# Computed band gaps across crystals that contain yttrium

For 13 crystals that contain yttrium I computed the band gaps with WC in GPAW 26.7.0, and the results are collected in the table below. The crystal structures were relaxed beforehand with PBEsol. The mean atomic mass is included for reference and follows from the formula, not from any calculation.

```
crystal,structure,mean atomic mass (u),band gap (eV)
YScGaAu,F-43m,100.14,0.00
YAlO3,R-3c,32.78,5.05
Y2Fe17C3,R-3m,52.87,0.00
Y2TlP3,P-6m2,79.19,0.00
Y3TaO7,C222_1,50.88,3.50
YAlN2,C2/m,35.98,0.82
KYS2,R-3m,48.03,2.18
Y2SiGeO7,Cm,35.50,4.49
YScTaNbO8,P2,44.64,3.66
KYCu10,P6/mmm,63.62,0.00
Y3TaO7,Cmcm,50.88,3.46
Y3TaO7,Cmme,50.88,2.01
YHfFe4,F-43m,81.80,0.00
```

There is a general tendency for the mean atomic mass to be lower where the band gap is larger, with some exceptions. The trend breaks for Y3TaO7 (C222_1) relative to YAlN2, where a larger band gap (3.50 eV rather than 0.82 eV) comes with a mean atomic mass that is higher, namely 50.88 u rather than 35.98 u. The mean band gap is 3.69 eV over the 6 crystals that contain oxygen and 0.43 eV over the others.